Crystals of three elements: band gaps

Calculated with HSEsol in the unnamed plane-wave code, the band gaps of 9 crystals of three elements are collected in the table below. Structures used here come from an earlier relaxation with PBEsol. The mean atomic mass is not a calculated result but follows from the formula.

| crystal | mean atomic mass (u) | band gap (eV) |
|---|---|---|
| Ti2CrN3 (Immm) | 31.63 | 0.00 |
| RbK5F6 (C2/m) | 32.91 | 8.06 |
| CaRuO3 (Imma) | 37.83 | 0.00 |
| Mg2Zn3S5 (R3m) | 40.51 | 3.48 |
| TiMo3N4 (P-6m2) | 48.97 | 0.00 |
| Ga2InN3 (P-3m1) | 49.38 | 1.60 |
| Nb4MnS8 (P6_3/mmc) | 52.54 | 0.00 |
| KBiF4 (Cmmm) | 54.01 | 4.47 |
| ZnCd2Te3 (Cm) | 112.17 | 1.62 |

Between the band gap and the mean atomic mass, no clear relation can be seen in these results.